# The maximum atomic spin moment and outward shift of the neighbours of point defects in crystals that contain niobium compared

The maximum atomic spin moment and outward shift of the neighbours of 6 point defects in crystals that contain niobium were calculated with PBE in VASP, and the results are collected in the following table.

```
crystal    crystal structure                                             defect  max. spin moment of an atom (μB)  mean outward shift of neighbours (Å)
Rb3NbO8                I-42m         Rb vacancy (8-fold site), cell of 23 atoms                               0.1                                 0.056
Li2NbSbO6                 R3                Li-on-Nb antisite, cell of 40 atoms                               0.5                                 0.110
SrZrNb2O8                 C2  Zr-on-Nb antisite (site 1 of 2), cell of 24 atoms                               0.1                                 0.131
LiNbO3                   R3c                Li-on-Nb antisite, cell of 40 atoms                               0.8                                 0.146
TaNbB2O8               I-4m2   Ta-on-B antisite (site 2 of 2), cell of 48 atoms                               0.5                                 0.318
TaNbV2O10                 Pm          O vacancy (site 8 of 8), cell of 27 atoms                               1.1                                 0.327
```

The outward shift of the neighbours is largest for the O vacancy in TaNbV2O10, at 0.327 Å, and smallest for the Rb vacancy in Rb3NbO8, at 0.056 Å. There is a general tendency for the maximum atomic spin moment to be larger in crystals whose outward shift of the neighbours is larger, even if not every pair follows it. The Zr-on-Nb antisite in SrZrNb2O8 and the Li-on-Nb antisite in Li2NbSbO6 go against this tendency. The Zr-on-Nb antisite in SrZrNb2O8 has the larger outward shift of the neighbours (0.131 Å against 0.110 Å), yet its maximum atomic spin moment is smaller: 0.1 μB against 0.5 μB.